The volume per atom and density of crystals that contain titanium

For this comparison I took 8 crystals that contain titanium and calculated their volume per atom and density with PBEsol, using GPAW. The mean atomic mass is not a result of the calculations. I read it off the formula.

```
crystal                    volume per atom (Å³)  density (g/cm³)  mean atomic mass (u)
Ti3Ta (Fm-3m)                             16.71              8.1                  81.1
Ti3Sn (Fm-3m)                             17.19              6.3                  65.6
TiAs (NiAs type)                          17.16              5.9                  61.4
Ti2Co (cubic Laves)                       14.11              6.1                  51.6
BaTiO3 (P4mm)                             12.77              6.1                  46.6
TiO (WC type)                              9.47              5.6                  31.9
TiC (WC type)                             10.55              4.7                  29.9
NaTiO3 (cubic perovskite)                 11.45              3.4                  23.8
```

The mean atomic mass and the volume per atom largely move in step: the higher the one, the larger the other, as a rule. The tendency does not hold for TiO compared with NaTiO3. Although the mean atomic mass of TiO is higher (31.9 u against 23.8 u), its volume per atom, 9.47 Å³, is smaller than the 11.45 Å³ of NaTiO3.